### Fermi velocity and density of states near the Fermi level of crystals with the bcc structure

The following table covers 7 crystals with the bcc structure. Their Fermi velocity and density of states near the Fermi level are not measured values but results of PBE calculations that I carried out with FLEUR MaX-R8.1. The structures used here had previously been relaxed with LDA.

```
crystal  mean Fermi velocity (×10⁵ m/s)  DOS within 0.2 eV of the Fermi level (states/eV per atom)
Fe                                4.393                                                       0.91
Cu                               10.955                                                       0.30
Nb                                5.826                                                       1.45
Ta                                6.278                                                       1.27
W                                 8.293                                                       0.45
Mo                                8.173                                                       0.61
Ru                                3.870                                                       1.86
```

The table shows a general trend of lower densities of states near the Fermi level in crystals with higher Fermi velocities. Nb does not fit this tendency: its Fermi velocity is higher than that of Fe (5.826 ×10⁵ m/s against 4.393 ×10⁵ m/s), yet its density of states near the Fermi level is higher (1.45 states/eV per atom against 0.91 states/eV per atom). Among these crystals, the density of states near the Fermi level reaches its maximum of 1.86 states/eV per atom for Ru and its minimum of 0.30 states/eV per atom for Cu.